## Density and maximum zone-centre phonon frequency without LO shift of crystals of space group Fm-3m

I ran MACE-MPA-0 calculations in MACE 0.3.16 for 13 crystals of space group Fm-3m and collected their density and maximum zone-centre phonon frequency without LO shift in the table below.

| crystal | density (g/cm³) | max. phonon at Γ, no LO shift (cm⁻¹) |
|---|---|---|
| Ca6SiBiN2 | 3.5 | 320.53 |
| Sc6In2O | 4.7 | 345.53 |
| Mg2ZrHfO6 | 5.0 | 895.84 |
| KLaTi2O6 | 5.1 | 825.67 |
| Ca2ZrHfO6 | 5.2 | 862.61 |
| KYSn2O6 | 5.7 | 813.63 |
| Ti3Mo | 6.1 | 235.83 |
| Sr2ZrHfO6 | 6.2 | 820.80 |
| La2CoSnO6 | 7.0 | 726.83 |
| AlNi3 | 7.4 | 300.65 |
| SrSn2PbO6 | 7.5 | 736.90 |
| Ba2TaBiO6 | 7.7 | 758.83 |
| TiSnPb2O6 | 8.5 | 746.34 |

No crystal in the table exceeds Mg2ZrHfO6 in maximum zone-centre phonon frequency without LO shift (895.84 cm⁻¹), and none falls below Ti3Mo (235.83 cm⁻¹). Density and maximum zone-centre phonon frequency without LO shift do not appear to be related in any obvious way here. Averaged over the 10 crystals that contain oxygen, the maximum zone-centre phonon frequency without LO shift is 753.30 cm⁻¹, against 285.67 cm⁻¹ for the rest. Along the series Mg2ZrHfO6 895.84 cm⁻¹, Ca2ZrHfO6 862.61 cm⁻¹, Sr2ZrHfO6 820.80 cm⁻¹, only one element changes, moving down its group, and the maximum zone-centre phonon frequency without LO shift falls at every step. I compared Ti3Mo and Sr2ZrHfO6: the density is 6.1 g/cm³ for Ti3Mo and 6.2 g/cm³ for Sr2ZrHfO6, nearly equal, while the maximum zone-centre phonon frequency without LO shift is 235.83 cm⁻¹ for Ti3Mo and 820.80 cm⁻¹ for Sr2ZrHfO6.